Computed work function and density of states near the Fermi level for films that contain zirconium

Here we summarize r2SCAN calculations in GPAW of the work function and density of states near the Fermi level for 16 films that contain zirconium. We took the structures as relaxed with PBEsol and did not relax them again.

```
crystal,crystal structure,film,work function (eV),DOS within 0.2 eV of the Fermi level (states/eV per atom)
ZrVWC2(11-20),R3m,7.7 Å,3.47,0.57
ZrTiCo2(110),–,"8 Å, Zr at the surface",3.53,0.67
ZrHf2WC4(010),C2/m,4.8 Å,3.62,0.36
Zr2Ir(101),I4/mcm,4.3 Å,3.65,1.14
ZrRuAs(10-10),P-62m,17.0 Å,3.69,0.61
Zr2Ag(001),I4/mmm,6.0 Å,3.70,1.65
Zr3Ga2(100),P4/mbm,10.9 Å,3.74,1.17
ZrHfN2(100),Pmmn,4.7 Å,3.77,0.57
ZrTaSi4(110),–,"7 Å, Ta at the surface",3.85,0.52
ZrTiSi2(100),Pmn2_1,5.6 Å,3.87,0.46
ZrHfSi2(010),Pmc2_1,10.5 Å,3.89,0.58
ZrNiGe2(100),Pmn2_1,5.9 Å,4.22,0.52
ZrRu(110),–,"11 Å, Ru at the surface",4.22,0.63
ZrGe(001),rock salt,21.6 Å,4.31,0.18
ZrHf(111),–,"10 Å, Hf at the surface",4.48,1.50
ZrCuSiP(100),P4/nmm,5.3 Å,4.67,0.67
```

In this table there is no clear relation between the work function and the density of states near the Fermi level. For Zr3Ga2(100) and ZrHfN2(100), the work function hardly differs (3.74 eV against 3.77 eV), whereas the density of states near the Fermi level does (1.17 states/eV per atom against 0.57 states/eV per atom).